# Computed gap between filled and empty levels and maximum atomic spin moment for a set of point defects in crystals that contain sulfur

We calculated the gap between filled and empty levels and maximum atomic spin moment of 11 point defects in crystals that contain sulfur with PBE, using VASP, and collect the results in the table below.

```json
[
  {"crystal": "Cd4Hg2TeS5", "crystal structure": "Cm", "defect": "Cd vacancy (site 1 of 4), cell of 23 atoms", "gap between filled and empty levels (eV)": 0.00, "max. spin moment of an atom (μB)": 0.008},
  {"crystal": "GaIn3Se2S2", "crystal structure": "Pm", "defect": "Ge-doped, cell of 32 atoms", "gap between filled and empty levels (eV)": 0.04, "max. spin moment of an atom (μB)": 0.179},
  {"crystal": "ZnSnS2", "crystal structure": "–", "defect": "11.1% In, sheet", "gap between filled and empty levels (eV)": 0.21, "max. spin moment of an atom (μB)": 0.202},
  {"crystal": "CaS", "crystal structure": "I4/mmm", "defect": "H interstitial, −1.5% biaxial strain in the (001) plane, cell of 33 atoms", "gap between filled and empty levels (eV)": 0.56, "max. spin moment of an atom (μB)": 0.207},
  {"crystal": "KYS2", "crystal structure": "R-3m", "defect": "12.5% As", "gap between filled and empty levels (eV)": 0.00, "max. spin moment of an atom (μB)": 0.278},
  {"crystal": "InTlP2S7", "crystal structure": "C2", "defect": "25% Ge", "gap between filled and empty levels (eV)": 0.52, "max. spin moment of an atom (μB)": 0.285},
  {"crystal": "Mg2ZnCdS4", "crystal structure": "I-42m", "defect": "Cu-doped, +1.2% biaxial strain in the (001) plane, cell of 32 atoms", "gap between filled and empty levels (eV)": 0.00, "max. spin moment of an atom (μB)": 0.375},
  {"crystal": "W2MoSe3S3", "crystal structure": "–", "defect": "11.1% I, sheet", "gap between filled and empty levels (eV)": 0.34, "max. spin moment of an atom (μB)": 0.591},
  {"crystal": "Cu3AsS4", "crystal structure": "Pmn2_1", "defect": "Co-doped, cell of 32 atoms", "gap between filled and empty levels (eV)": 0.00, "max. spin moment of an atom (μB)": 1.635},
  {"crystal": "BaFe2S4", "crystal structure": "I4/m", "defect": "Fe interstitial, cell of 29 atoms", "gap between filled and empty levels (eV)": 0.12, "max. spin moment of an atom (μB)": 2.662},
  {"crystal": "Cr4AlCuS8", "crystal structure": "F-43m", "defect": "Ni-doped, cell of 28 atoms", "gap between filled and empty levels (eV)": 0.00, "max. spin moment of an atom (μB)": 2.923}
]
```

We find no evident connection between the gap between filled and empty levels and the maximum atomic spin moment for this set of crystals.